Below are elastic constant C12 and entropy at 298 K of 8 crystals of space group P-4m2 that contain germanium. The values come from PBEsol calculations run in VASP.

| crystal | C12 (GPa) | entropy at 298 K (J/(K·mol of atoms)) |
|---|---|---|
| GeSiC2 | 26.2 | 11.50 |
| Si7Ge | 33.1 | 21.05 |
| SiGe2C | 50.7 | 21.61 |
| Si3Ge | 30.8 | 22.63 |
| Si5Ge3 | 28.0 | 24.07 |
| Si2GeSn | 25.0 | 28.78 |
| Ge3Sn | 22.5 | 35.90 |
| GeSnPb2 | 20.7 | 49.50 |

The table shows entropy at 298 K falling as elastic constant C12 rises. Crystals with a higher elastic constant C12 mostly have a lower entropy at 298 K. SiGe2C and GeSiC2 go against this tendency. SiGe2C has the higher elastic constant C12 (50.7 GPa against 26.2 GPa), yet its entropy at 298 K is higher: 21.61 J/(K·mol of atoms) against 11.50 J/(K·mol of atoms).